### Calculated formation energy, density and lattice parameter a for crystals with the cubic perovskite structure

We calculated formation energy, density and lattice parameter a for 13 crystals with the cubic perovskite structure with MACE-MPA-0, using MACE, and put the results in the table below. Just to be clear, the mean atomic mass comes from the formula, not from the calculations.

| crystal | formation energy (eV/atom) | density (g/cm³) | mean atomic mass (u) | a (Å) |
|---|---|---|---|---|
| CsTlI3 | -1.0164 | 4.7 | 143.6 | 6.317 |
| CsGeI3 | -0.9853 | 4.5 | 117.2 | 6.025 |
| CsTlBr3 | -1.2748 | 4.7 | 115.4 | 5.897 |
| CsTlCl3 | -1.4234 | 4.2 | 88.7 | 5.605 |
| KBiO3 | -1.2437 | 6.2 | 59.2 | 4.308 |
| LaLuO3 | -3.3897 | 8.0 | 72.4 | 4.223 |
| CsNbO3 | -2.3369 | 6.2 | 54.8 | 4.180 |
| HfPbO3 | -2.7057 | 10.0 | 86.7 | 4.158 |
| MgSnO3 | -1.6243 | 4.9 | 38.2 | 4.022 |
| PrGaO3 | -2.6901 | 7.3 | 51.7 | 3.894 |
| LaAlO3 | -3.4590 | 6.4 | 42.8 | 3.815 |
| SiPbO3 | -1.8772 | 8.8 | 56.7 | 3.771 |
| GdAlO3 | -3.3559 | 7.4 | 46.4 | 3.733 |

Of all the crystals listed, CsTlI3 comes out with the largest lattice parameter a, 6.317 Å, while GdAlO3 has the smallest, 3.733 Å. Roughly speaking, crystals with a higher mean atomic mass tend to have a larger lattice parameter a too. It doesn't hold for SiPbO3 compared with MgSnO3. Its mean atomic mass is higher (56.7 u against 38.2 u), yet its lattice parameter a, at 3.771 Å, is smaller than that of MgSnO3, at 4.022 Å. Lattice parameter a increases step by step as one element moves down its group: CsTlCl3 5.605 Å, CsTlBr3 5.897 Å, CsTlI3 6.317 Å.